The table lists the density and volume per atom of 19 crystals that contain oxygen, calculated with PBE+D3(BJ) in VASP 6.6.1. The mean atomic mass requires no calculation beyond the formula.

```
crystal                    density (g/cm³)  volume per atom (Å³)  mean atomic mass (u)
MgH2O2 (P-3m1)                         2.5                     8                    12
NiO (CsCl type)                        7.3                     8                    37
CoO (rock salt)                        6.7                     9                    37
Al2O3 (P6_3/mmc)                       3.3                    10                    20
Ga2O3 (P-3m1)                          5.8                    11                    37
C3O (Cm)                               2.0                    11                    13
MgO (P6_3/mmc)                         3.0                    11                    20
SnO2 (Pa-3)                            7.4                    11                    50
HfO2 (P2_1/c)                         10.1                    11                    70
PbTiO3 (cubic perovskite)              8.2                    12                    61
Al2O3 (Pnnm)                           2.6                    13                    20
NaSrHfNbO6 (F-43m)                     6.0                    13                    48
SiO2 (P4_12_12)                        2.4                    14                    20
InMoSbO6 (P2_12_12)                    5.7                    14                    48
HfIn4SiO6 (C2)                         7.0                    15                    63
SrO (NiAs type)                        5.1                    17                    52
Hf2Pd2Se2Br2O3 (P1)                    7.2                    20                    85
Hf2Pd2Se2Br2O3 (P-1)                   6.6                    22                    85
WBrCl3O (P1)                           4.4                    24                    64
```

In most cases, the density is higher where the mean atomic mass is higher. Compare WBrCl3O and NiO: mean atomic mass 64 u against 37 u, density 4.4 g/cm³ against 7.3 g/cm³. Despite the higher mean atomic mass, WBrCl3O has the lower density. The heavier atoms of WBrCl3O are outweighed by the room they take up, 24 Å³ per atom against 8 Å³ for NiO. That is why WBrCl3O is less dense. Of all entries, HfO2 shows the highest density (10.1 g/cm³) and C3O the lowest density (2.0 g/cm³). Of the listed crystals, 5 contain hafnium. Their mean density is 7.4 g/cm³, against 4.7 g/cm³ for the remainder.